**Calculated electron affinity and minimum direct gap of films with (100) faces**

Listed are 12 films with (100) faces and their electron affinity and minimum direct gap. The calculations used r2SCAN and were carried out in VASP 6.6.1. The crystal structures were relaxed beforehand with PBEsol.

```
crystal          crystal structure                    film  electron affinity (eV)  minimum direct gap (eV)
SrHfO3(100)                 I4/mcm                  11.4 Å                   1.837                      4.5
BaIF(100)                   P4/nmm                  11.5 Å                   1.026                      4.3
HfTiO4(100)                   Pmma                   7.8 Å                   4.272                      3.2
La2Si3N4O3(100)            P-42_1m                   3.9 Å                   1.490                      3.2
Mg3TeSeS(100)                 Imm2                  10.7 Å                   3.087                      2.6
SnO2(100)                   rutile                   9.5 Å                   6.308                      2.2
Cd5TeSe2S2(100)               Imm2                   6.4 Å                   3.849                      2.0
YScInN3(100)                  C2/m                   9.8 Å                   2.234                      1.1
CdCu2GeSe4(100)              I-42m                   5.7 Å                   4.409                      1.0
Al3As2P(100)                 I-4m2                   5.9 Å                   5.115                      0.8
IrSbTe(100)                 Pca2_1                   6.4 Å                   4.439                      0.7
AlIn2Cu3O6(100)                  –  14 Å, O at the surface                   5.448                      0.4
```

SnO2(100) has the largest electron affinity in the table, 6.308 eV. The smallest electron affinity belongs to BaIF(100), at 1.026 eV. The minimum direct gap mostly runs against the electron affinity. A larger electron affinity usually comes with a smaller minimum direct gap. HfTiO4(100) and YScInN3(100) go against this. Although HfTiO4(100) has the larger electron affinity of the two (4.272 eV and 2.234 eV), its minimum direct gap of 3.2 eV is larger than the 1.1 eV of YScInN3(100).